Calculations with VASP at the r2SCAN level yielded the effective electron mass and effective hole mass reported below for 13 crystals of space group P2_1/m.

```
crystal,electron mass (mₑ),hole mass (mₑ)
LaHO2,0.6,2.9
PbSO3,0.7,2.5
TaVO5,2.9,2.4
SrSO3,1.0,2.4
PbTeO3,1.5,1.9
TaVS5,2.1,1.5
Ba2HI2F,0.6,1.4
MgSnO2,0.6,1.3
Si2SnN4,0.4,1.3
MgZnCdO3,0.2,0.9
CdSnO2,0.4,0.9
Sc3InN4,0.5,0.6
Sc3GaN4,0.4,0.6
```

The effective hole mass and the effective electron mass tend to increase together, so that crystals whose effective hole mass is larger mostly show a larger effective electron mass. For LaHO2 and TaVS5 the tendency does not hold. With 2.9 mₑ, the effective hole mass of LaHO2 is larger than the 1.5 mₑ of TaVS5, yet its effective electron mass, 0.6 mₑ, is smaller than 2.1 mₑ. The effective electron mass is largest for TaVO5 (2.9 mₑ) and smallest for MgZnCdO3 (0.2 mₑ).